## On the maximum zone-centre phonon frequency without LO shift, minimum optical phonon frequency and volume per atom of crystals that contain lead

We calculated the maximum zone-centre phonon frequency without LO shift, minimum optical phonon frequency and volume per atom of 14 crystals that contain lead with LDA, running Quantum ESPRESSO 7.5, and the values are set out in the table below.

\begin{tabular}{lrrrr}
\hline
crystal & structure & max. phonon at Γ, no LO shift (cm⁻¹) & min. optical phonon at Γ (cm⁻¹) & volume per atom (Å³) \\
\hline
Ge2SnPb & P-4m2 & 217.24 & 37.41 & 29.1 \\
BaZr2PbO6 & Cm & 739.02 & -40.74 & 14.2 \\
ZrPbSeO2 & P4/mmm & 433.57 & -204.97 & 18.1 \\
Sc3AlPb & Pm-3m & 456.00 & 17.05 & 24.8 \\
BaZr2PbO6 & Cmmm & 778.90 & -106.23 & 14.0 \\
AuPb2 & I4/mcm & 140.67 & 38.67 & 24.5 \\
BaTi2PbO6 & Fm-3m & 793.26 & -131.55 & 12.0 \\
CaPb3 & Cu3Au type & 158.01 & 46.29 & 27.5 \\
BaPb3 & Cu3Au type & 118.55 & -35.82 & 30.6 \\
HfPbO3 & cubic perovskite & 604.30 & -122.73 & 13.6 \\
PbF2 & fluorite & 260.79 & 126.39 & 16.3 \\
TaNi2Pb & Heusler & 160.88 & 111.68 & 14.5 \\
Pb2SeS & R-3m & 192.81 & 56.17 & 26.2 \\
Sc3GaPb & Pm-3m & 362.64 & 61.00 & 24.0 \\
\hline
\end{tabular}

As a tendency, the maximum zone-centre phonon frequency without LO shift decreased across the table as the volume per atom increased. An exception was found in Sc3AlPb and TaNi2Pb. Although the volume per atom was larger for Sc3AlPb (24.8 Å³) than for TaNi2Pb (14.5 Å³), the maximum zone-centre phonon frequency without LO shift of Sc3AlPb was higher: 456.00 cm⁻¹ against 160.88 cm⁻¹.

Negative values in the phonon table were read as imaginary frequencies. Where one appeared, the structure was taken to be unstable in the form considered.